# Films with (010) faces that contain phosphorus: surface energy, electron affinity, minimum direct gap and ionisation energy

Surface energy, electron affinity, minimum direct gap and ionisation energy, calculated with PBEsol in Quantum ESPRESSO, for 18 films with (010) faces that contain phosphorus. Values are below.

| crystal | crystal structure | film | surface energy (J/m²) | electron affinity (eV) | minimum direct gap (eV) | ionisation energy (eV) |
|---|---|---|---|---|---|---|
| Al2Ga3AsP4(010) | Cm | 3.9 Å | 0.7 | 3.826 | 2.024 | 5.7 |
| AlGa2In2P5(010) | Cm | 4.0 Å | 0.7 | 3.765 | 2.004 | 5.6 |
| B4PN3(010) | Cm | 4.1 Å | 1.2 | 4.588 | 1.652 | 6.2 |
| GaIn3P4(010) | Cm | 8.1 Å | 0.6 | 3.813 | 1.602 | 5.4 |
| AlGa2As2P(010) | Imm2 | 17.8 Å | 0.7 | 4.340 | 1.390 | 5.1 |
| Ga3AsP2(010) | Imm2 | 17.5 Å | 0.9 | 4.306 | 1.372 | 5.1 |
| Ga2AsP(010) | Cm | 5.9 Å | 0.7 | 4.590 | 1.304 | 5.5 |
| Si2P2S(010) | Cmc2_1 | 12.5 Å | 0.7 | 4.379 | 1.289 | 5.6 |
| GaInAsP(010) | Pm | 14.2 Å | 0.6 | 4.083 | 0.950 | 5.0 |
| Ga3In2As3P2(010) | Imm2 | 8.1 Å | 0.7 | 4.114 | 0.949 | 4.9 |
| GaIn4As4P(010) | Imm2 | 4.2 Å | 0.5 | 4.138 | 0.881 | 5.0 |
| Ga3As2P(010) | Imm2 | 5.9 Å | 0.8 | 4.917 | 0.795 | 5.2 |
| Al2GaIn2P5(010) | Cm | 6.0 Å | 0.9 | 4.950 | 0.785 | 5.5 |
| GaIn4AsP4(010) | Cm | 6.2 Å | 0.7 | 4.688 | 0.695 | 5.2 |
| AlGaIn3P5(010) | Imm2 | 6.0 Å | 0.8 | 4.948 | 0.692 | 5.2 |
| Al3Ga2AsP4(010) | Cm | 5.8 Å | 1.0 | 5.180 | 0.611 | 5.5 |
| Ga6As5P(010) | Cm | 6.0 Å | 0.7 | 4.891 | 0.599 | 5.1 |
| Ga2In2As3P(010) | Cm | 6.2 Å | 0.6 | 4.747 | 0.593 | 5.1 |

Crystals with a larger electron affinity mostly have a smaller minimum direct gap. Not without exceptions. B4PN3(010) is an exception with respect to GaInAsP(010). Its electron affinity is larger (4.588 eV against 4.083 eV), but its minimum direct gap is larger (1.652 eV against 0.950 eV).